# Calculated values of mean nearest-neighbour distance and formation energy across crystals that contain lead

The table below collects the mean nearest-neighbour distance and formation energy for 10 crystals that contain lead. Every value comes from a PBEsol calculation carried out in VASP.

| crystal | mean nearest-neighbour distance (Å) | formation energy (eV/atom) |
|---|---|---|
| Hf3Fe3Ge2Pb (P-62m) | 2.5346 | -0.3566 |
| Pb5Te2S3 (R-3m) | 3.0338 | -0.4619 |
| PbO (NiAs type) | 2.5785 | -0.9472 |
| Sc3PbSe4 (Pm-3m) | 2.8030 | -1.2190 |
| HfAu2PbO4 (P-3m1) | 2.0567 | -1.2804 |
| BaGe2PbO6 (P4/mmm) | 2.0935 | -1.8351 |
| ScPbO3 (cubic perovskite) | 2.2161 | -2.0132 |
| TiTaPb2O6 (P4/mmm) | 2.1293 | -2.3059 |
| HfTi2Pb3O9 (Cmmm) | 2.0908 | -2.4739 |
| BaTi2PbO6 (Amm2) | 2.0303 | -2.8154 |

- The formation energy ranges from -2.8154 eV/atom for BaTi2PbO6 up to -0.3566 eV/atom for Hf3Fe3Ge2Pb.
- The formation energies and mean nearest-neighbour distances in the table broadly rise together, so that a crystal with a higher formation energy usually also has a larger mean nearest-neighbour distance.
- Set against TiTaPb2O6, HfAu2PbO4 breaks the pattern: with -1.2804 eV/atom its formation energy is higher than the -2.3059 eV/atom of TiTaPb2O6, but with 2.0567 Å its mean nearest-neighbour distance is smaller than the 2.1293 Å of TiTaPb2O6.
- The mean formation energy is -2.5317 eV/atom among the 3 crystals that contain titanium and -1.1591 eV/atom among the rest.